# Formation energy, net spin moment per atom and degree of spin polarisation near the Fermi level in a set of crystals that contain manganese

The following table contains calculated values: the formation energy, net spin moment per atom and degree of spin polarisation near the Fermi level of 14 crystals that contain manganese, obtained with PBE in CP2K. Unlike the other columns, the mean atomic mass is not calculated but taken from the formula.

\begin{tabular}{lrrrr}
\hline
crystal & mean atomic mass (u) & formation energy (eV/atom) & net moment per atom (μB) & degree of spin polarisation (\%) \\
\hline
Mn2NiAuPb2 (R3m) & 130.0 & 0.096 & 1.3 & 6.81 \\
Mn5Pd3Pt2 (P2/m) & 98.4 & -0.394 & 2.2 & 26.83 \\
MnPtP (P-62m) & 93.7 & -0.426 & 1.1 & 12.09 \\
MnPtP (half-Heusler) & 93.7 & -0.338 & 1.3 & 90.55 \\
MnFeCoPt (Amm2) & 91.2 & -0.185 & 2.3 & 51.07 \\
Mn2TeSe (P-6m2) & 79.1 & -0.283 & 2.2 & 10.35 \\
MnGa2Mo (P2\_1/m) & 72.6 & -0.063 & 0.6 & 11.42 \\
ScMnAu2O4 (P-3m1) & 69.7 & -1.648 & 0.5 & 99.91 \\
Mn2Ni3 (Immm) & 57.2 & -0.110 & 1.8 & 14.76 \\
Mn3GaN (Pm-3m) & 49.7 & -0.314 & 0.6 & 28.18 \\
La2MnAlO6 (R-3) & 45.6 & -2.903 & 0.4 & 100.00 \\
MnFeB (Fmmm) & 40.5 & -0.295 & 1.1 & 3.67 \\
NbMnO4 (I-4m2) & 35.3 & -2.229 & 0.7 & 81.19 \\
MnCoB2 (P2\_1/m) & 33.9 & -0.364 & 0.5 & 60.22 \\
\hline
\end{tabular}

The degree of spin polarisation near the Fermi level is highest for La2MnAlO6, at 100.00 %, and lowest for MnFeB, at 3.67 %. A tendency can be seen in the table: a higher formation energy mostly comes with a lower degree of spin polarisation near the Fermi level. MnFeCoPt and MnPtP (P-62m) form an exception: with formation energy values of -0.185 eV/atom and -0.426 eV/atom, the degree of spin polarisation near the Fermi level of MnFeCoPt (51.07 %) is higher than that of MnPtP (P-62m) (12.09 %). A mean degree of spin polarisation near the Fermi level of 93.70 % is found for the 3 crystals that contain oxygen, compared with 28.72 % for the rest.